Maximum zone-centre phonon frequency without LO shift, mean nearest-neighbour distance and minimum optical phonon frequency for a set of crystals that contain oxygen

Here we look at 16 crystals that contain oxygen. For each one, the maximum zone-centre phonon frequency without LO shift, mean nearest-neighbour distance and minimum optical phonon frequency were calculated with WC, using SIESTA 5.4.2.

\begin{tabular}{lrrrr}
\hline
crystal & structure & max. phonon at Γ, no LO shift (cm⁻¹) & mean nearest-neighbour distance (Å) & min. optical phonon at Γ (cm⁻¹) \\
\hline
Ca2SiO4 & I4/mmm & 756.2 & 1.939 & 204 \\
AlHO2 & Pmn2\_1 & 1692.1 & 1.372 & 177 \\
LaAlO3 & cubic perovskite & 689.7 & 2.048 & 157 \\
HfO2 & P4\_2/nmc & 669.0 & 2.066 & 89 \\
AlGaIn2O6 & P-6m2 & 724.8 & 1.970 & 89 \\
ZnGeO2 & Pmc2\_1 & 651.7 & 1.905 & 55 \\
ZnO & wurtzite & 546.9 & 1.975 & 54 \\
Bi2SeO2 & I4/mmm & 443.8 & 2.530 & 53 \\
HgSnCO & R3m & 608.2 & 2.105 & 40 \\
InAgO & P4/mmm & 336.6 & 2.294 & -67 \\
Pb2SO & Pmma & 299.3 & 2.695 & -131 \\
Y2AuO4 & I4/mmm & 723.7 & 2.178 & -161 \\
Sr2NbPbO6 & P4/mmm & 741.0 & 2.214 & -201 \\
BaSrPb2O6 & Fm-3m & 671.3 & 2.330 & -203 \\
Ca2TiPbO6 & Fm-3m & 845.5 & 2.123 & -246 \\
BiVO4 & P-4m2 & 557.5 & 2.065 & -278 \\
\hline
\end{tabular}

In most cases, a crystal whose minimum optical phonon frequency is higher has a smaller mean nearest-neighbour distance. Compared with BiVO4, Bi2SeO2 has the higher minimum optical phonon frequency (53 cm⁻¹ against -278 cm⁻¹), yet its mean nearest-neighbour distance of 2.530 Å is larger than the 2.065 Å of BiVO4. We see this again for Pb2SO and Ca2TiPbO6. Here Pb2SO has the higher minimum optical phonon frequency, -131 cm⁻¹ compared with -246 cm⁻¹ for Ca2TiPbO6. Even so, its mean nearest-neighbour distance is larger, at 2.695 Å as opposed to 2.123 Å. The largest mean nearest-neighbour distance in this table is that of Pb2SO, 2.695 Å, while the smallest is that of AlHO2, 1.372 Å. If you spot a negative frequency among the phonons below, do not treat it as an ordinary number. It marks an imaginary frequency, which shows that this arrangement of atoms is not stable.